We calculated the work function, density of states near the Fermi level and surface energy of 10 films that contain hafnium with PBEsol, using SIESTA, and list them in the table.

```
crystal         crystal structure    film  work function (eV)  DOS within 0.2 eV of the Fermi level (states/eV per atom)  surface energy (J/m²)
Zr2HfTiN2(010)               Amm2  15.2 Å                2.76                                                        0.7                   2.58
HfGaNi2As(100)               I4mm   7.6 Å                3.82                                                        0.7                   1.56
HfPtSi2(010)               Pmn2_1   5.7 Å                4.37                                                        0.5                   1.89
ZrHfC2(11-20)                R-3m   8.2 Å                3.27                                                        0.4                   3.82
HfNbO4(100)                 I-4m2   7.9 Å                3.05                                                        0.4                   0.93
Zr2HfN3(110)               I4/mmm   9.1 Å                2.03                                                        0.4                   1.77
ZrHfH4(010)                  C2/m   3.5 Å                2.22                                                        0.3                   1.90
HfTiCrN3(110)                I4mm   8.6 Å                2.85                                                        0.3                   1.43
Hf3C2N(001)                I4/mmm  20.6 Å                3.25                                                        0.2                   2.10
HfTiC2(110)                P4/mmm   4.5 Å                3.39                                                        0.1                   2.04
```

Of the crystals in the table, HfPtSi2(010) has the largest work function, at 4.37 eV, while Zr2HfN3(110) has the smallest, at 2.03 eV. Sorting the crystals by density of states near the Fermi level leaves their work function without any recognisable pattern. Averaged over the 4 crystals that contain zirconium, the work function comes to 2.57 eV. For the remaining crystals the mean is 3.46 eV.